# Change in volume per atom, maximum gap near the Fermi level and distance to the site's neighbours of point defects in crystals that contain oxygen

Calculations with HSEsol in the unnamed plane-wave code give the change in volume per atom, maximum gap near the Fermi level and distance to the site's neighbours of the 11 point defects in crystals that contain oxygen shown in the table.

<table>
<tr><th>crystal</th><th>crystal structure</th><th>defect</th><th>change in volume (%)</th><th>max. gap near the Fermi level (eV)</th><th>mean distance to neighbours (Å)</th></tr>
<tr><td>Y2Si2O7</td><td>C2/m</td><td>16.7% Sc</td><td>−2.309</td><td>6.6</td><td>2.11</td></tr>
<tr><td>WO3</td><td>P4/nmm</td><td>V-doped, cell of 32 atoms</td><td>−0.796</td><td>2.1</td><td>1.81</td></tr>
<tr><td>Ta2O5</td><td>Cmmm</td><td>10% H</td><td>−0.269</td><td>3.4</td><td>1.90</td></tr>
<tr><td>Ca2Nb2O7</td><td>Fd-3m</td><td>Na-doped, cell of 44 atoms</td><td>0.091</td><td>2.3</td><td>2.33</td></tr>
<tr><td>Y2O3</td><td>Ia-3</td><td>Pb-doped, cell of 40 atoms</td><td>0.661</td><td>2.8</td><td>2.34</td></tr>
<tr><td>LiNbO3</td><td>R3c</td><td>12.5% Cu</td><td>0.862</td><td>2.9</td><td>2.37</td></tr>
<tr><td>KZn2BBr2O3</td><td>R32</td><td>Cd-doped, cell of 63 atoms</td><td>1.026</td><td>5.1</td><td>2.15</td></tr>
<tr><td>ZrO2</td><td>P2_1/c</td><td>Bi-doped, cell of 48 atoms</td><td>1.209</td><td>2.7</td><td>2.24</td></tr>
<tr><td>BiFeO3</td><td>R3c</td><td>In-doped, cell of 40 atoms</td><td>2.279</td><td>3.4</td><td>2.13</td></tr>
<tr><td>SiO2</td><td>Ibam</td><td>H-doped, cell of 54 atoms</td><td>3.779</td><td>3.9</td><td>1.80</td></tr>
<tr><td>YVO4</td><td>I4_1/a</td><td>Se-doped, cell of 24 atoms</td><td>6.360</td><td>2.4</td><td>2.27</td></tr>
</table>

At one end of the change in volume per atom range stands Se-doped YVO4 with 6.360 %. At the other end stands Y2Si2O7 with 16.7% Sc with −2.309 %. Within this set, the distance to the site's neighbours does not follow the change in volume per atom in any clear way.